Computed density and volume per atom, crystals of four elements

Entries: 7 crystals of four elements. Columns: density and volume per atom, as calculated with PET-OMAD-S in UPET. The atomic mass column is taken from the formula and was not calculated.

| crystal | density (g/cm³) | mean atomic mass (u) | volume per atom (Å³) |
|---|---|---|---|
| AlIn3AsP3 (Amm2) | 4.54 | 67 | 24.662 |
| AlGa2InS6 (Cm) | 3.94 | 47 | 19.963 |
| AuPdSiSb (P3m1) | 9.88 | 113 | 19.049 |
| TiWAsP (Imm2) | 9.23 | 84 | 15.179 |
| Co2PdRuSi8 (P4/mmm) | 5.52 | 46 | 13.783 |
| Al2B6AsP7 (P3m1) | 3.15 | 26 | 13.543 |
| YScAlN3 (I4mm) | 4.83 | 34 | 11.633 |

Of all entries, AuPdSiSb has the highest density at 9.88 g/cm³, while Al2B6AsP7 has the lowest at 3.15 g/cm³. As a rule, though not without exceptions, a crystal with a higher mean atomic mass also has a higher density.

The comparison between AlIn3AsP3 and Co2PdRuSi8 breaks the pattern. The mean atomic mass is 67 u for AlIn3AsP3 and 46 u for Co2PdRuSi8, but the density of AlIn3AsP3, 4.54 g/cm³, is lower than the 5.52 g/cm³ found for Co2PdRuSi8. Volume per atom: 24.662 Å³ for AlIn3AsP3, 13.783 Å³ for Co2PdRuSi8. This alone explains why AlIn3AsP3 is the less dense crystal even with heavier atoms, since density is mean atomic mass over volume per atom. The mean density is 4.12 g/cm³ among the 4 crystals that contain aluminium and 8.21 g/cm³ among the rest.

Caveat: the calculations say nothing on whether all these crystals can be made, and some are paper crystals only.